The table lists 16 point defects in crystals that contain germanium with their distance to the site's neighbours, density of states near the Fermi level and change in volume per atom. Every value comes from my PBEsol calculations in GPAW 26.7.0.

| crystal | crystal structure | defect | mean distance to neighbours (Å) | DOS within 0.4 eV of the Fermi level (states/eV per atom) | change in volume (%) |
|---|---|---|---|---|---|
| Cu3Ge | P-6m2 | 16.7% Fe | 2.62 | 0.472 | 0.107 |
| Ge | diamond | B-doped, cell of 54 atoms | 2.15 | 0.080 | -1.984 |
| Ge3Sn | P6_3mc | 16.7% Ga | 2.54 | 0.277 | 0.052 |
| Si2GeSnC2 | Cm | 25% B | 2.05 | 0.122 | 2.298 |
| Ca2CuGe | Amm2 | 25% Cd | 2.69 | 0.639 | 3.206 |
| SrPd2Ge2 | I4/mmm | Si-doped, cell of 25 atoms | 2.45 | 0.544 | -0.733 |
| Si3GeC2 | Imm2 | 25% B | 1.98 | 0.077 | 3.813 |
| Si2GeSn | P3m1 | 12.5% In | 2.66 | 0.174 | 2.526 |
| Ge7C | P3m1 | Si-doped, cell of 32 atoms | 1.91 | 0.140 | -0.539 |
| Ge3C2S2 | P3 | As-doped, cell of 28 atoms | 2.38 | 0.074 | -0.161 |
| HfTiGe2 | Amm2 | 25% Zr | 2.96 | 0.515 | 0.112 |
| CuAg5Ge2 | Pmm2 | 25% Zn | 2.79 | 0.300 | -1.367 |
| Si4Ge3C | R3m | Sb-doped, +3% biaxial strain in the (111) plane, cell of 32 atoms | 2.31 | 0.150 | 1.013 |
| GePb | zinc blende | 6.25% Al | 2.52 | 0.178 | -2.095 |
| HfGe2 | Cmcm | 12.5% Bi | 2.84 | 0.377 | 6.577 |
| Pd3Pt3Si2Ge | Amm2 | 16.7% Cd | 2.82 | 0.186 | 1.782 |

Where the distance to the site's neighbours is larger, the density of states near the Fermi level is mostly higher as well. One case that goes against this is Pd3Pt3Si2Ge with 16.7% Cd and Si-doped SrPd2Ge2: Pd3Pt3Si2Ge with 16.7% Cd has the larger distance to the site's neighbours of the two (2.82 Å against 2.45 Å), yet its density of states near the Fermi level of 0.186 states/eV per atom is lower than the 0.544 states/eV per atom of Si-doped SrPd2Ge2. I get the highest density of states near the Fermi level for Ca2CuGe with 25% Cd (0.639 states/eV per atom) and the lowest density of states near the Fermi level for As-doped Ge3C2S2 (0.074 states/eV per atom). Take Ca2CuGe with 25% Cd and Si2GeSn with 12.5% In: the distance to the site's neighbours hardly differs (2.69 Å against 2.66 Å), while the density of states near the Fermi level goes from 0.639 states/eV per atom to 0.174 states/eV per atom.